## Calculated density and mean nearest-neighbour distance of crystals of space group Pbca

The density and mean nearest-neighbour distance shown here for 16 crystals of space group Pbca come from PBEsol calculations run in VASP. The mean atomic mass is taken from the formula rather than from the calculations.

```
crystal  mean atomic mass (u)  density (g/cm³)  mean nearest-neighbour distance (Å)
SiO2                       20            4.093                               1.7622
TiO2                       27            4.145                               1.8787
GeO2                       35            5.908                               1.8769
NbO2                       42            6.030                               1.9695
NiP                        45            6.075                               2.2201
SnO2                       50            6.533                               2.0543
ZnAs                       70            6.107                               2.4485
CoSbS                      71            7.251                               2.3256
WO2                        72           10.900                               1.9937
ZnSn                       92            6.748                               2.6366
SnSe2                      92            5.411                               2.5873
ZnSb                       94            6.528                               2.6380
CdAs                       94            6.656                               2.5441
CdSb                      117            6.841                               2.8001
ZnBi                      137            8.670                               2.6860
HgSb                      161            9.283                               2.7704
```

On the whole, a higher mean atomic mass goes along with a larger mean nearest-neighbour distance in this table. WO2 doesn't follow this tendency: its mean atomic mass is higher than that of NiP (72 u against 45 u), yet its mean nearest-neighbour distance is smaller (1.9937 Å against 2.2201 Å).

The series SiO2 1.7622 Å, GeO2 1.8769 Å, SnO2 2.0543 Å swaps one element for the next one down its group, and each time the mean nearest-neighbour distance goes up. The mean nearest-neighbour distance ranges from 1.7622 Å for SiO2 up to 2.8001 Å for CdSb.